### Mean nearest-neighbour distance and layer spacing of sheets that contain germanium: calculated values

For 13 sheets that contain germanium, the mean nearest-neighbour distance and layer spacing were calculated with rev-vdW-DF2 using CP2K 2026.2, and the values are given below.

```
crystal                         form  mean nearest-neighbour distance (Å)  layer spacing (Å)
Ge2SeS                      2 layers                               2.5085             5.4354
GeSnS4                      3 layers                               2.2961             5.4422
GeBiSbTe4                   2 layers                               3.0585            13.9116
GeSb2Te3Se                  2 layers                               2.9658            13.8656
GeSe                        4 layers                               2.5866             5.5782
GeSb2Te4                    2 layers                               3.0184            14.1119
GeSb2Te2Se2                 2 layers                               2.9077            13.6299
GeBi2Te4                    2 layers                               3.0671            14.2532
GeBiSbS4                    2 layers                               2.7433            12.3461
ScGeBiTe4                   2 layers                               2.9919            13.9652
GeSn2Se6                    2 layers                               2.6620             6.0691
GeS                         2 layers                               2.4597             5.2920
GeSb2Se4     turned 180°, Se over Se                               2.8053            14.2036
```

Where the mean nearest-neighbour distance is larger, the layer spacing is mostly larger too. This tendency is not followed by GeBiSbTe4 and GeSb2Se4. Although GeBiSbTe4 has the larger mean nearest-neighbour distance (3.0585 Å, compared with 2.8053 Å for GeSb2Se4), its layer spacing of 13.9116 Å is smaller than the 14.2036 Å of GeSb2Se4. Of all entries, GeBi2Te4 has the largest mean nearest-neighbour distance, at 3.0671 Å, while GeSnS4 has the smallest, at 2.2961 Å.